## Results for crystals of space group Pnnm: density and minimum direct gap

This table holds density and minimum direct gap for 15 crystals of space group Pnnm. The values come from r2SCAN calculations run in VASP. The mean atomic mass is fixed by the chemical formula rather than computed.

```
crystal	density (g/cm³)	mean atomic mass (u)	minimum direct gap (eV)
CaI2	3.9	98	3.984
CdCl2	4.1	61	3.394
RuS2	6.0	55	1.682
OsSb2	11.1	145	0.947
MnO2	5.2	29	0.320
MgB2C2	2.5	14	2.098
CaBr2	3.3	67	5.189
LaAuTe2	7.0	148	1.814
SiC	3.1	20	2.268
LaAuS2	6.5	100	1.950
Cs2O	4.7	94	1.551
OsAs2	11.0	113	1.097
SiSn	4.5	73	0.429
Al2SiO5	3.2	20	5.657
OsS2	9.0	85	0.850
```

The density and the minimum direct gap tend to move in opposite directions: a higher density usually comes with a smaller minimum direct gap. LaAuTe2 and SiSn go against this. The density is 7.0 g/cm³ for LaAuTe2 and 4.5 g/cm³ for SiSn, while the minimum direct gap is 1.814 eV for LaAuTe2 and 0.429 eV for SiSn, so LaAuTe2 has the larger minimum direct gap despite its higher density. For the minimum direct gap, the two ends of the table are MnO2 at 0.320 eV and Al2SiO5 at 5.657 eV.